Below are the mean nearest-neighbour distance, Poisson's ratio and transverse speed of sound of 11 crystals of space group Pm. All values come from calculations with MACE-MPA-0 in MACE.

| crystal | mean nearest-neighbour distance (Å) | Poisson's ratio | transverse speed of sound (km/s) |
|---|---|---|---|
| Ti4Ni3RuSi4 | 2.42 | 0.2925 | 3.68 |
| CoPd2PtSi4 | 2.37 | 0.3194 | 2.84 |
| Hf2TiNiSi4 | 2.47 | 0.3334 | 2.63 |
| Ta2NbCN2 | 2.09 | 0.3610 | 2.66 |
| HfTi2NiSi4 | 2.44 | 0.3466 | 2.88 |
| Ni5PtSi4Ge2 | 2.37 | 0.3419 | 2.66 |
| Zn3Ag3GeSn | 2.78 | 0.4382 | 0.94 |
| ZnCd2HgSe4 | 2.60 | 0.3430 | 1.61 |
| Cu2AgPd3Sn2 | 2.75 | 0.3744 | 1.69 |
| Al2GaIn3Sb3As3 | 2.60 | 0.3057 | 2.12 |
| Pd2PtIrGe4 | 2.50 | 0.3426 | 2.07 |

Taken over the whole table, a lower transverse speed of sound is mostly found together with a larger mean nearest-neighbour distance. With a mean nearest-neighbour distance of 2.42 Å, Ti4Ni3RuSi4 exceeds Ta2NbCN2 (2.09 Å) in this respect, yet the transverse speed of sound of Ti4Ni3RuSi4, 3.68 km/s, is higher than that of Ta2NbCN2, 2.66 km/s. The highest transverse speed of sound in the table belongs to Ti4Ni3RuSi4 (3.68 km/s), the lowest to Zn3Ag3GeSn (0.94 km/s). Calculations of this kind do not show whether all of these crystals can be made, and some exist only on paper.